# Computed band gap and mean nearest-neighbour distance of selected single layers

The following entries cover 16 single layers. Their band gap and mean nearest-neighbour distance are calculated values, obtained with PBE in the unnamed plane-wave code.

\begin{tabular}{lrr}
\hline
crystal & band gap (eV) & mean nearest-neighbour distance (Å) \\
\hline
Mo2TeSe2S & 0.000 & 2.552 \\
GaInSe3 & 0.423 & 2.523 \\
Ge2Se3S & 0.000 & 2.523 \\
Bi2As4Te7Se2 & 0.632 & 2.835 \\
Mn2Br3Cl3 & 0.000 & 2.450 \\
MgMnZn2Cl8 & 2.150 & 2.502 \\
Hf3SnSe2S6 & 0.000 & 2.586 \\
SrHfTe6 & 0.000 & 3.095 \\
ZrSn3SeS7 & 0.635 & 2.568 \\
TiSeS & 0.000 & 2.469 \\
HfSn3SeS7 & 0.694 & 2.578 \\
Bi2Sb2SeS5 & 0.782 & 2.764 \\
Ti2SnSe3S3 & 0.000 & 2.513 \\
TiSn3SeS7 & 0.527 & 2.512 \\
SrHfS6 & 0.000 & 2.642 \\
Bi2SbAs3Te7Se2 & 0.569 & 2.864 \\
\hline
\end{tabular}

The values give no sign of a systematic link between the band gap and the mean nearest-neighbour distance.